Each row gives the calculated Drude plasma energy and longitudinal speed of sound for one of 12 crystals of space group P4/mmm. The calculations used PBEsol, run in VASP.

| crystal | Drude plasma energy (eV) | longitudinal speed of sound (km/s) |
|---|---|---|
| Y3Zn2Au | 3.429 | 4.03 |
| Hf2AlCu | 4.219 | 4.32 |
| TiTaAl2 | 5.186 | 5.74 |
| NbCu2Ir | 5.515 | 4.78 |
| TiIr2W | 6.549 | 5.17 |
| TaAlIr2 | 6.743 | 5.25 |
| TaW2Mo | 6.981 | 5.22 |
| CoPt | 7.058 | 5.07 |
| TaW2Mo3 | 7.279 | 5.62 |
| PdIr | 7.704 | 5.20 |
| TaMo3 | 7.782 | 5.84 |
| RhIr | 9.907 | 5.92 |

Crystals with a higher Drude plasma energy tend to have a higher longitudinal speed of sound as well. An exception is CoPt. With a higher Drude plasma energy than TiTaAl2 (7.058 eV and 5.186 eV), it has the lower longitudinal speed of sound (5.07 km/s and 5.74 km/s). RhIr shows the highest longitudinal speed of sound of the set, 5.92 km/s, and Y3Zn2Au the lowest, 4.03 km/s. Averaged over the 5 crystals that contain tantalum, the longitudinal speed of sound is 5.53 km/s. The remaining crystals average 4.93 km/s.